### Point defects in crystals that contain arsenic: outward shift of the neighbours, defect formation energy and maximum shift of a host atom

Listed below are outward shift of the neighbours, defect formation energy and maximum shift of a host atom of 9 point defects in crystals that contain arsenic. All values were calculated with r2SCAN using VASP.

```
crystal       crystal structure                                             defect  mean outward shift of neighbours (Å)  defect formation energy (eV)  max. shift of a host atom (Å)
AlGaSbAs                   P3m1                As-on-Sb antisite, cell of 36 atoms                                 -0.14                          -0.8                           0.14
GaInAs2                   P-4m2                       In vacancy, cell of 31 atoms                                 -0.28                           3.6                           0.33
Al4As3P                    Pmm2                 As-on-P antisite, cell of 32 atoms                                  0.06                           0.2                           0.06
GaIn5As5P                  P3m1         As vacancy (site 5 of 5), cell of 35 atoms                                 -0.32                           2.8                           0.37
Al2Ga2SbAs2P               Fmm2                        P vacancy, cell of 31 atoms                                 -0.14                           3.8                           0.50
In2AsP                      R3m                 As-on-P antisite, cell of 28 atoms                                  0.06                          -0.1                           0.06
AlIn4As4P                    Cm  Al-on-In antisite (site 4 of 4), cell of 30 atoms                                 -0.15                          -0.5                           0.15
CdSnAs2                   I-42d                As-on-Sn antisite, cell of 32 atoms                                 -0.08                           1.3                           0.08
Ga2InAs3                   Pmm2                As-on-In antisite, cell of 24 atoms                                  0.00                           2.0                           0.05
```

Maximum shift of a host atom and outward shift of the neighbours tend to move in opposite directions in this table. The tendency fails for the P vacancy in Al2Ga2SbAs2P and the In vacancy in GaInAs2: maximum shift of a host atom 0.50 Å against 0.33 Å, outward shift of the neighbours -0.14 Å against -0.28 Å. The crystal with the larger maximum shift of a host atom, the P vacancy in Al2Ga2SbAs2P, has the larger outward shift of the neighbours.

At the ends of the maximum shift of a host atom range stand the As-on-In antisite in Ga2InAs3, with 0.05 Å, and the P vacancy in Al2Ga2SbAs2P, with 0.50 Å. For the 5 crystals that contain gallium, the maximum shift of a host atom averages 0.28 Å. The remaining crystals average 0.09 Å. Energies are given for neutral defects, with the pure elements as the source and sink of atoms.